The table holds 9 gallium-doped crystals with their change in volume per atom and distance to the site's neighbours, all calculated with r2SCAN using VASP 6.6.1.

```
crystal   crystal structure                      defect  change in volume (%)  mean distance to neighbours (Å)
Ti3Sn              P6_3/mmc  Ga-doped, cell of 24 atoms                  −1.5                            2.870
CdSnO3                  R32  Ga-doped, cell of 30 atoms                  −1.7                            2.098
Mn3Sn              P6_3/mmc  Ga-doped, cell of 24 atoms                  −2.0                            2.807
AlInSbAs               P3m1  Ga-doped, cell of 36 atoms                  −0.1                            2.606
RhSi                  P2_13  Ga-doped, cell of 32 atoms                   0.6                            2.568
Ba5Al5Pb              P-6m2  Ga-doped, cell of 33 atoms                  −0.5                            2.687
SiGe3Sn4               P3m1  Ga-doped, cell of 32 atoms                  −1.7                            2.487
Sn3N4                 Fd-3m  Ga-doped, cell of 28 atoms                  −1.4                            2.024
LiPd7                 Fm-3m  Ga-doped, cell of 32 atoms                   0.4                            2.737
```

I checked whether the distance to the site's neighbours tracks the change in volume per atom, and in this set it does not in any clear way. The distance to the site's neighbours runs from 2.024 Å for Ga-doped Sn3N4 up to 2.870 Å for Ga-doped Ti3Sn.